For 10 crystals of space group F-43m, we collect here the density of states near the Fermi level and Fermi velocity as calculated with revTPSS using VASP 6.6.1. We used crystal structures relaxed earlier with PBEsol. Note on the columns: the mean atomic mass is derived from the formula, not from the calculations.

```
crystal	DOS within 0.2 eV of the Fermi level (states/eV per atom)	mean atomic mass (u)	mean Fermi velocity (×10⁵ m/s)
Fe2NiSi	0.77	49.62	3.26
MnNiRhGe	0.77	72.29	3.66
MnInNiIr	0.57	105.17	4.13
CaLiAlAg	0.55	45.47	4.76
MnNiPdGe	0.53	73.17	5.19
CaLiAlHg	0.19	68.65	5.20
MnInNiPt	0.58	105.88	5.60
MnInNiAu	0.53	106.36	6.25
AgAu2Sn	0.26	155.13	9.67
Cu2AgSn	0.22	88.42	12.33
```

In this set the Fermi velocity and the density of states near the Fermi level pull in opposite directions: where the Fermi velocity is higher, the density of states near the Fermi level is mostly lower. Still, there are departures from the trend, such as MnInNiPt and CaLiAlAg. Here MnInNiPt has the higher Fermi velocity, at 5.60 ×10⁵ m/s against 4.76 ×10⁵ m/s, while its density of states near the Fermi level is higher, at 0.58 states/eV per atom against 0.55 states/eV per atom. Of the crystals in the table, 3 contain silver. Their mean Fermi velocity is 8.92 ×10⁵ m/s, against 4.76 ×10⁵ m/s for the others. The Fermi velocity of MnNiPdGe, 5.19 ×10⁵ m/s, is close to that of CaLiAlHg, 5.20 ×10⁵ m/s. Their density of states near the Fermi level values, however, are clearly apart (0.53 states/eV per atom for MnNiPdGe and 0.19 states/eV per atom for CaLiAlHg).